**Lattice parameter a and density of crystals of space group Pmmm that contain molybdenum**

Calculated lattice parameter a and density for 19 crystals of space group Pmmm that contain molybdenum. Method PET-OMAD-S, program UPET 0.3.1. The mean atomic mass column comes from the formula, not from the calculations.

| crystal | mean atomic mass (u) | a (Å) | density (g/cm³) |
|---|---|---|---|
| ZrMoO4F2 | 36.15 | 3.88 | 3.82 |
| Ti2NbAl12Mo | 38.02 | 3.80 | 4.12 |
| MoSnO4F2 | 39.58 | 3.81 | 4.34 |
| Ti2VMoSi4 | 44.37 | 3.35 | 5.33 |
| HfMoO4F2 | 47.05 | 3.87 | 5.05 |
| W2MoTeO12 | 48.95 | 3.82 | 5.82 |
| Nb7MoN8 | 53.65 | 3.10 | 8.54 |
| HfTi2MoSi4 | 60.31 | 3.53 | 6.70 |
| Ta2Al12WMo | 60.34 | 3.81 | 6.60 |
| ZrMoSi2 | 60.84 | 3.47 | 6.45 |
| AlNiCuMo | 61.29 | 3.68 | 7.94 |
| Zr2HfMoSi4 | 71.15 | 3.72 | 7.17 |
| Hf2TiMoSi4 | 76.64 | 3.66 | 8.14 |
| ZrHf2MoSi4 | 82.06 | 3.71 | 8.28 |
| Hf2NbMoSi4 | 82.27 | 3.70 | 8.59 |
| NbWMo2Ge8 | 87.47 | 3.31 | 9.62 |
| TiTaMo2 | 105.18 | 3.17 | 11.02 |
| NbWMo6 | 106.56 | 3.15 | 11.33 |
| TaW2Mo | 161.15 | 3.17 | 16.72 |

Range of lattice parameter a: from 3.10 Å for Nb7MoN8 to 3.88 Å for ZrMoO4F2. Crystals with a higher density mostly have a smaller lattice parameter a. ZrHf2MoSi4 and Ti2VMoSi4 go against the trend. Density: 8.28 g/cm³ and 5.33 g/cm³. Lattice parameter a: 3.71 Å and 3.35 Å, so the lattice parameter a of ZrHf2MoSi4 is larger.